# Crystals of space group Imma that contain aluminium and their lattice parameter a and formation energy

Calculations with PET-OMAD-S in UPET 0.3.1 gave the lattice parameter a and formation energy of 11 crystals of space group Imma that contain aluminium. The table shows the results.

\begin{tabular}{lrr}
\hline
crystal & a (Å) & formation energy (eV/atom) \\
\hline
AlCuPt & 4.669 & -0.431 \\
AlIn & 6.099 & 0.168 \\
AlGaH6 & 6.463 & 0.110 \\
AlCuIr & 4.584 & -0.200 \\
MgAl & 5.992 & 0.029 \\
MgAlInS4 & 7.297 & -1.029 \\
AlCuW & 4.727 & -0.084 \\
LuAlSn & 5.346 & -0.396 \\
ScAlGa & 5.249 & -0.541 \\
AlCuAg & 4.865 & -0.119 \\
AlPtPb & 5.688 & -0.320 \\
\hline
\end{tabular}

The lattice parameter a is largest for MgAlInS4, at 7.297 Å. It is smallest for AlCuIr, at 4.584 Å. The lattice parameter a and the formation energy show no clear relation in this table. The 4 crystals that contain copper have a mean lattice parameter a of 4.711 Å. The others have a mean of 6.019 Å.